Bulk modulus, elastic constant C44 and elastic constant C13 of crystals of space group I4/mcm

PET-OMAD-S calculations in UPET 0.3.1 supplied the bulk modulus, elastic constant C44 and elastic constant C13 of the 14 crystals of space group I4/mcm in the following table.

| crystal | bulk modulus (GPa) | C44 (GPa) | C13 (GPa) |
|---|---|---|---|
| GaPt3 | 222 | 83.8 | 188.9 |
| Cr2B | 267 | 194.4 | 183.0 |
| Ta2Si | 192 | 109.5 | 142.5 |
| Ti2Ir | 142 | 32.2 | 96.7 |
| Nb5Sn3 | 157 | 71.7 | 89.9 |
| Sc2Fe | 88 | 9.7 | 60.4 |
| Sc2Ir | 104 | 22.9 | 60.2 |
| Ti5AlSb2 | 116 | 44.6 | 58.8 |
| KAuF4 | 22 | 11.5 | 18.1 |
| InAgI2 | 22 | 7.3 | 17.8 |
| InTlS2 | 31 | 9.3 | 16.1 |
| NaHF2 | 37 | 10.4 | 13.5 |
| KBrF4 | 20 | 9.5 | 12.6 |
| NaPdPSe4 | 19 | 5.4 | 8.4 |

Cr2B shows the highest elastic constant C44 in the table (194.4 GPa), NaPdPSe4 the lowest (5.4 GPa). On the whole, the bulk modulus is higher where the elastic constant C44 is higher. A departure from this is found for KAuF4 and Sc2Fe. Although the elastic constant C44 of KAuF4 is higher (11.5 GPa versus 9.7 GPa), its bulk modulus is lower (22 GPa versus 88 GPa).